Table: mean nearest-neighbour distance and surface energy for films that contain silicon

For this entry we calculated the mean nearest-neighbour distance and surface energy of 10 films that contain silicon, using MACE-MPA-0+D3(BJ) as implemented in MACE 0.3.16.

| crystal | crystal structure | film | mean nearest-neighbour distance (Å) | surface energy (J/m²) |
|---|---|---|---|---|
| SiSnC2(10-10) | P6_3mc | 8.7 Å | 1.9295 | 1.4 |
| Ge2SiN4(010) | P2_1/m | 7.6 Å | 1.7411 | 2.3 |
| TiNiSi(110) | half-Heusler | 7.9 Å | 2.3319 | 2.7 |
| TiSiN2O(010) | Cc | 8.7 Å | 1.6868 | 1.5 |
| Al2Ga2SiO8(001) | C2/m | 15.0 Å | 1.8059 | 1.8 |
| SiO2(0001) | P3_221 | 16.3 Å | 1.6088 | 2.4 |
| ZnSiO3(11-20) | R3m | 11.0 Å | 1.7607 | 0.1 |
| GaSiO3(10-11) | P-31m | 10.1 Å | 1.7749 | 1.2 |
| SnSiO4(100) | P-42_1m | 4.5 Å | 1.6990 | 0.7 |
| HfTiSi2C4(11-20) | P3m1 | 4.9 Å | 1.8373 | 1.8 |

In this table, the mean nearest-neighbour distance and the surface energy show no clear relation to each other. Ge2SiN4(010) and ZnSiO3(11-20) have nearly the same mean nearest-neighbour distance, 1.7411 Å and 1.7607 Å, but clearly different values of the surface energy, 2.3 J/m² and 0.1 J/m². The mean nearest-neighbour distance ranges from 1.6088 Å for SiO2(0001) up to 2.3319 Å for TiNiSi(110).